We calculated the Young's modulus and longitudinal speed of sound of 7 crystals that contain calcium with SevenNet-l3i5, using SevenNet, and collected the results in this table. The mean atomic mass column comes straight from the chemical formula, not from the calculations.

```
crystal      structure  Young's modulus (GPa)  longitudinal speed of sound (km/s)  mean atomic mass (u)
Ca2In2O5          C2/c                  115.8                               5.624                    43
CaMg2Bi2         P-3m1                   34.7                               3.105                   101
SrCa3       Cu3Au type                   17.1                               3.451                    52
Na3CaLuSe4       P-43m                   30.1                               3.570                    67
BaCaH4          Pmn2_1                   35.7                               3.830                    30
Ca3HgO4         P4/mmm                  140.1                               5.656                    48
CaZn4CdO6           Cm                   74.3                               5.334                    43
```

- Ca3HgO4 comes out on top for longitudinal speed of sound with 5.656 km/s, while CaMg2Bi2 sits at the bottom with 3.105 km/s.
- Crystals with a higher longitudinal speed of sound tend to have a higher Young's modulus as well.
- Not every pair fits. The longitudinal speed of sound of SrCa3 is higher than that of CaMg2Bi2 (3.451 km/s against 3.105 km/s), and still the Young's modulus of SrCa3 is lower (17.1 GPa against 34.7 GPa).
- The 3 crystals that contain oxygen have a mean longitudinal speed of sound of 5.538 km/s, the others one of 3.489 km/s.